Calculated volume per atom and bulk modulus of crystals of space group Imm2 that contain phosphorus

For 15 crystals of space group Imm2 that contain phosphorus we computed the volume per atom and bulk modulus at the PBE level in VASP 6.6.1. The results are given in the following table.

```
crystal      volume per atom (Å³)  bulk modulus (GPa)
TiMoP2                       14.8                 178
Ga2In3As2P3                  25.3                  60
In3SbAsP                     30.7                  47
TiSnP2N6                     13.6                 161
Al2GaP3                      20.9                  81
Ga3SbP2                      23.6                  63
Al3SbP2                      23.6                  69
Al3Ga2As2P3                  21.9                  74
In5SbAs2P2                   29.5                  49
Al2BAs2P                     19.1                  86
Al2B3PN4                      8.9                 227
Ga2In3As4P                   26.6                  55
Al4GaAs2P3                   21.9                  75
B3SbP2                       13.7                 137
In3SbP2                      29.5                  50
```

As a rule of thumb for this table, the larger the volume per atom, the lower the bulk modulus, although the trend is not strict. The trend does not hold for TiMoP2 and TiSnP2N6. The volume per atom is 14.8 Å³ for TiMoP2 and 13.6 Å³ for TiSnP2N6, while the bulk modulus is 178 GPa for TiMoP2, which is higher than the 161 GPa of TiSnP2N6. For the volume per atom, the range runs from 8.9 Å³ for Al2B3PN4 up to 30.7 Å³ for In3SbAsP. The mean volume per atom is 28.3 Å³ for the group of 5 crystals that contain indium, against 18.2 Å³ outside that group. With PBE, the calculated volumes are usually a bit larger than measured, and the densities correspondingly a bit lower.